The table lists the distance to the site's neighbours and maximum gap near the Fermi level of 10 point defects in crystals that contain silicon, calculated with GFN1-xTB in tblite.

| crystal | crystal structure | defect | mean distance to neighbours (Å) | max. gap near the Fermi level (eV) |
|---|---|---|---|---|
| Si3Ge | R3m | Sb-doped, +4.5% biaxial strain in the (0001) plane, cell of 28 atoms | 2.6836 | 0.23 |
| Si3Ge5 | P-43m | As-doped, cell of 32 atoms | 2.5426 | 0.26 |
| SiGe | Cmc2_1 | 6.25% Ga, +2.4% biaxial strain in the (10-10) plane | 2.5397 | 0.32 |
| Si7Ge3 | R3m | Al-doped, cell of 30 atoms | 2.4952 | 0.29 |
| Si4SnC5 | R3m | P-doped, cell of 30 atoms | 2.2175 | 1.48 |
| Si4GeC5 | P3m1 | Sb-doped, cell of 40 atoms | 2.2163 | 1.32 |
| Si5SnC6 | Cm | Bi-doped, cell of 48 atoms | 2.1965 | 1.95 |
| Si3Ge2 | R3m | 5.56% B | 2.1380 | 0.31 |
| SiC | Cmc2_1 | N-doped, +2% biaxial strain in the (11-20) plane, cell of 32 atoms | 1.9544 | 2.29 |
| Si7SnC8 | R3m | 14.3% P | 1.8664 | 0.87 |

Where the distance to the site's neighbours is larger, the maximum gap near the Fermi level tends to be smaller. The tendency does not hold for P-doped Si4SnC5 against Si3Ge2 with 5.56% B. With a distance to the site's neighbours of 2.2175 Å against 2.1380 Å, P-doped Si4SnC5 still has a maximum gap near the Fermi level of 1.48 eV, which is larger than the 0.31 eV of Si3Ge2 with 5.56% B.